The following table gives band gap and mean nearest-neighbour distance for 8 sheets that contain germanium. Each value is a calculated one. The method is r2SCAN, and the program is GPAW.

```
crystal     band gap (eV)  mean nearest-neighbour distance (Å)
GeSn2Te5Se            0.0                                2.800
GeSn2TeSe5            0.0                                2.660
InGeBiTe4             0.2                                2.949
GeSb2Se4              0.3                                2.768
InGeBiSe4             0.5                                2.740
InGeBiS4              0.7                                2.613
ZnGeBr6               1.9                                2.511
Hf2GeSnO6             3.5                                2.047
```

There is an inverse trend between the mean nearest-neighbour distance and the band gap. Crystals with a larger mean nearest-neighbour distance mostly show a smaller band gap. GeSb2Se4 and GeSn2TeSe5 break the pattern. The mean nearest-neighbour distance is 2.768 Å for GeSb2Se4 and 2.660 Å for GeSn2TeSe5. The band gap is 0.3 eV for GeSb2Se4 and 0.0 eV for GeSn2TeSe5, so that of GeSb2Se4 is larger. Of all crystals here, InGeBiTe4 has the largest mean nearest-neighbour distance, with 2.949 Å. At the other end is Hf2GeSnO6, with 2.047 Å.